Computed formation energy, density, mean nearest-neighbour distance and maximum zone-centre phonon frequency without LO shift for crystals of space group P6_3/mcm

Below, 13 crystals of space group P6_3/mcm with their formation energy, density, mean nearest-neighbour distance and maximum zone-centre phonon frequency without LO shift, each value calculated at the PET-OMAD-S level in UPET.

| crystal | formation energy (eV/atom) | density (g/cm³) | mean nearest-neighbour distance (Å) | max. phonon at Γ, no LO shift (cm⁻¹) |
|---|---|---|---|---|
| Ca5Bi3 | -0.904 | 5.47 | 3.1754 | 230.0 |
| Ba5As3H | -1.005 | 5.38 | 3.1657 | 587.7 |
| Y5Bi3 | -0.813 | 7.92 | 3.1065 | 203.7 |
| Pb5As3H | 0.121 | 9.79 | 2.9100 | 238.3 |
| Sr6GaAs5 | -1.043 | 4.03 | 2.8283 | 275.9 |
| Zr3Nb2Al3 | -0.349 | 5.97 | 2.7840 | 323.8 |
| Hf3Nb2Al3 | -0.320 | 9.02 | 2.7638 | 337.9 |
| Sr6GaP5 | -1.026 | 3.35 | 2.7489 | 373.3 |
| Hf3Ti2Si3 | -0.874 | 8.91 | 2.6620 | 359.6 |
| Ta5As6 | -0.255 | 11.39 | 2.5859 | 267.7 |
| Ti2Nb3Si3 | -0.762 | 6.20 | 2.5823 | 418.3 |
| Ta5P6 | -0.627 | 10.20 | 2.4887 | 423.0 |
| Ta5C6 | -0.219 | 12.66 | 2.1859 | 750.3 |

The formation energy of Pb5As3H is the highest in the set (0.121 eV/atom), and that of Sr6GaAs5 is the lowest (-1.043 eV/atom). Density tends to follow formation energy: the entries with a higher formation energy mostly show a higher density.

Zr3Nb2Al3 and Hf3Ti2Si3 do not fit the tendency. The formation energy of Zr3Nb2Al3 is higher (-0.349 eV/atom against -0.874 eV/atom), while its density is lower (5.97 g/cm³ against 8.91 g/cm³). Pb5As3H and Ta5As6 are another exception: Pb5As3H has the higher formation energy (0.121 eV/atom against -0.255 eV/atom), yet its density is lower (9.79 g/cm³ against 11.39 g/cm³). 3 of the crystals contain tantalum. Their mean formation energy is -0.367 eV/atom, compared with -0.698 eV/atom for the rest.